The values below are calculated with PBEsol in the unnamed plane-wave code and cover the ionisation energy and band gap of 12 films that contain nitrogen.

<table>
<tr><th>crystal</th><th>crystal structure</th><th>film</th><th>ionisation energy (eV)</th><th>band gap (eV)</th></tr>
<tr><td>GaN(11-20)</td><td>wurtzite</td><td>14.3 Å</td><td>5.93</td><td>1.82</td></tr>
<tr><td>AlGa4P2N3(11-20)</td><td>R3m</td><td>3.4 Å</td><td>5.77</td><td>2.34</td></tr>
<tr><td>AlN(110)</td><td>zinc blende</td><td>12.4 Å</td><td>5.72</td><td>2.72</td></tr>
<tr><td>GaIn3N4(11-20)</td><td>R3m</td><td>3.4 Å</td><td>5.56</td><td>1.30</td></tr>
<tr><td>GaIn3AsN3(11-20)</td><td>P3m1</td><td>3.6 Å</td><td>5.40</td><td>1.38</td></tr>
<tr><td>GaInN2(010)</td><td>Cm</td><td>5.0 Å</td><td>5.39</td><td>0.64</td></tr>
<tr><td>InN(10-10)</td><td>wurtzite</td><td>12.3 Å</td><td>5.18</td><td>0.22</td></tr>
<tr><td>GeN2(001)</td><td>Pa-3</td><td>11.7 Å</td><td>4.96</td><td>1.12</td></tr>
<tr><td>YSc4GaN6(110)</td><td>–</td><td>9 Å, Ga at the surface</td><td>4.39</td><td>0.32</td></tr>
<tr><td>Cs2NF(100)</td><td>Imm2</td><td>7.4 Å</td><td>4.10</td><td>0.67</td></tr>
<tr><td>YSc3InN5(110)</td><td>I4mm</td><td>4.6 Å</td><td>3.30</td><td>0.84</td></tr>
<tr><td>Ba3ZnN2O(110)</td><td>P4/mmm</td><td>5.7 Å</td><td>2.14</td><td>0.70</td></tr>
</table>

- With 2.72 eV, AlN(110) tops the table in band gap, and InN(10-10) comes last with 0.22 eV.
- Crystals with a larger band gap tend to have a higher ionisation energy as well, although the trend is not strict.
- YSc3InN5(110) departs from this trend: its band gap is larger than that of InN(10-10) (0.84 eV against 0.22 eV), yet its ionisation energy is lower (3.30 eV against 5.18 eV).